The table below gives the maximum zone-centre phonon frequency without LO shift and mean nearest-neighbour distance of 17 crystals that contain germanium, calculated with r2SCAN in the unnamed code. The mean atomic mass in the table is not a calculated result. It follows directly from the chemical formula.

| crystal | structure | mean atomic mass (u) | max. phonon at Γ, no LO shift (cm⁻¹) | mean nearest-neighbour distance (Å) |
|---|---|---|---|---|
| SiGe2 | P3m1 | 57.8 | 408 | 2.41 |
| GeSn4C3 | P-4m2 | 72.9 | 574 | 2.27 |
| CaMgGeSe3 | P-6 | 62.3 | 214 | 2.68 |
| Ti2ZnGeO6 | R3 | 33.0 | 660 | 1.92 |
| GeSn | Pmma | 95.7 | 239 | 2.60 |
| TiGeO3 | cubic perovskite | 33.7 | 567 | 2.09 |
| Si4GeC5 | P3m1 | 24.5 | 932 | 1.89 |
| GeSnSe4 | I-4 | 84.5 | 282 | 2.40 |
| Si6GeC5 | P31m | 25.1 | 812 | 1.94 |
| GePbAs2 | I-42d | 107.4 | 268 | 2.58 |
| Si3Ge | P2_1/m | 39.2 | 504 | 2.37 |
| MgGeP2 | I-42d | 39.7 | 389 | 2.38 |
| SiGeN2O | Cm | 28.9 | 1008 | 1.70 |
| Ti3GeO8 | P312 | 28.7 | 1034 | 1.77 |
| MgGeAs2 | I-42d | 61.7 | 293 | 2.48 |
| YNi2Ge2 | I4/mmm | 70.3 | 259 | 2.49 |
| SiGe7 | Pmm2 | 67.1 | 395 | 2.43 |

Of all the crystals listed, Ti3GeO8 has the highest maximum zone-centre phonon frequency without LO shift (1034 cm⁻¹) and CaMgGeSe3 the lowest (214 cm⁻¹). A larger mean nearest-neighbour distance usually goes with a lower maximum zone-centre phonon frequency without LO shift in this table. This is a tendency, and it has exceptions. The tendency does not hold everywhere. Take SiGe2 and MgGeP2: SiGe2 has the larger mean nearest-neighbour distance, 2.41 Å against 2.38 Å, but its maximum zone-centre phonon frequency without LO shift of 408 cm⁻¹ is higher than the 389 cm⁻¹ of MgGeP2. Among the crystals that contain oxygen, of which there are 4, the maximum zone-centre phonon frequency without LO shift averages 817 cm⁻¹. The rest of the table averages 428 cm⁻¹.